A survey of density and mean nearest-neighbour distance in crystals that contain lanthanum

The table below lists the calculated density and mean nearest-neighbour distance of 12 crystals that contain lanthanum, obtained with MACE-MPA-0 in MACE. Unlike the other columns, the mean atomic mass comes from the formula alone rather than from the calculations.

| crystal | structure | density (g/cm³) | mean atomic mass (u) | mean nearest-neighbour distance (Å) |
|---|---|---|---|---|
| LaLuBiSb | R3m | 8.2 | 161.16 | 3.145 |
| LaPbP | P-6m2 | 7.8 | 125.69 | 2.976 |
| LaAl2 | Cmmm | 4.6 | 64.29 | 2.952 |
| La2CuAgGe4 | P-4m2 | 6.7 | 92.47 | 2.814 |
| LaAlSi | I4_1md | 4.7 | 64.66 | 2.732 |
| LaCrSi | P4/nmm | 5.8 | 73.00 | 2.698 |
| LaH | NiAs type | 6.4 | 69.96 | 2.632 |
| LaZn2PC | P4mm | 5.7 | 62.53 | 2.310 |
| LaTaPb2O6 | I4/m | 8.8 | 83.03 | 2.176 |
| LaYTi2O6 | P4/mmm | 5.7 | 41.95 | 2.124 |
| LaTiO3 | R-3c | 6.2 | 46.95 | 2.106 |
| LaScAs2O8 | I-4m2 | 4.6 | 38.48 | 1.829 |

Broadly, crystals with a larger mean nearest-neighbour distance also tend to have a higher mean atomic mass. Still, there are departures from the trend, such as LaAl2 and LaTaPb2O6. Here LaAl2 has the larger mean nearest-neighbour distance, at 2.952 Å against 2.176 Å, while its mean atomic mass is lower, at 64.29 u against 83.03 u. The mean nearest-neighbour distance of LaPbP, 2.976 Å, is close to that of LaAl2, 2.952 Å. Their mean atomic mass values, however, are clearly apart (125.69 u for LaPbP and 64.29 u for LaAl2). Calculations of this kind do not tell us whether all of these crystals can actually be made, and some of them exist only on paper.